# The mean nearest-neighbour distance and minimum optical phonon frequency of crystals of space group Cm from calculation

For 12 crystals of space group Cm I computed the mean nearest-neighbour distance and minimum optical phonon frequency with PET-OMAD-S. The calculations were carried out in UPET, and the table summarizes the results.

| crystal | mean nearest-neighbour distance (Å) | min. optical phonon at Γ (cm⁻¹) |
|---|---|---|
| ReW3O12 | 1.84 | −27.83 |
| Al2CuAg | 2.64 | 126.23 |
| W3MoO12 | 1.79 | −54.71 |
| HfGeSn2P4 | 2.40 | −61.90 |
| Ta5WN6 | 2.07 | 153.61 |
| Nb2AsP | 2.54 | 107.72 |
| Y2AlIn3N6 | 2.19 | −96.29 |
| ZnCd6Te6Se | 2.71 | 30.67 |
| Ta3WC2N2 | 2.20 | 141.83 |
| YSc2InN4 | 2.27 | 99.25 |
| TaW2Si3Ge3 | 2.63 | 116.44 |
| Sn5Sb | 3.02 | 33.89 |

Across this set, the mean nearest-neighbour distance does not follow the minimum optical phonon frequency in any clear way. When reading the phonon frequencies in the table, a negative sign should be taken to mean an imaginary frequency. I take such a result to indicate that the structure is not stable as given.